**Band gap and electron affinity for a set of single layers**

The table lists the band gap and electron affinity of 19 single layers, calculated with HSE06@PBE in GPAW 26.7.0. All structures used here had previously been relaxed with PBE.

| crystal | band gap (eV) | electron affinity (eV) |
|---|---|---|
| Al3BN4 | 4.13 | 2.1 |
| AlN | 4.05 | 2.2 |
| Sn2Pb2S3O | 2.47 | 2.3 |
| Pb2SO | 2.17 | 2.8 |
| BSb | 0.60 | 4.0 |
| As2Te3 | 0.95 | 4.1 |
| Ge2IN | 1.41 | 4.1 |
| GeSn2Sb6Te12 | 0.94 | 4.1 |
| SnSb2Te4 | 0.85 | 4.2 |
| BaCaBi2S4F2 | 1.39 | 4.2 |
| In3Se2S | 2.15 | 4.4 |
| YGeSbSe4 | 1.68 | 4.4 |
| WO2 | 2.15 | 4.6 |
| GeBrN | 2.51 | 4.7 |
| Zr2Se3S | 1.45 | 4.8 |
| ZrHf3S8 | 2.19 | 4.8 |
| ZnGeCl6 | 3.89 | 4.9 |
| Zr2SnS6 | 1.63 | 5.6 |
| MoO3 | 3.52 | 6.1 |

A clear trend of the band gap with the electron affinity is not found for these crystals. Of the crystals in the table, 3 contain tellurium. Their mean band gap is 0.91 eV, while that of the others is 2.34 eV. The largest band gap in the table is that of Al3BN4, 4.13 eV, and the smallest is that of BSb, 0.60 eV.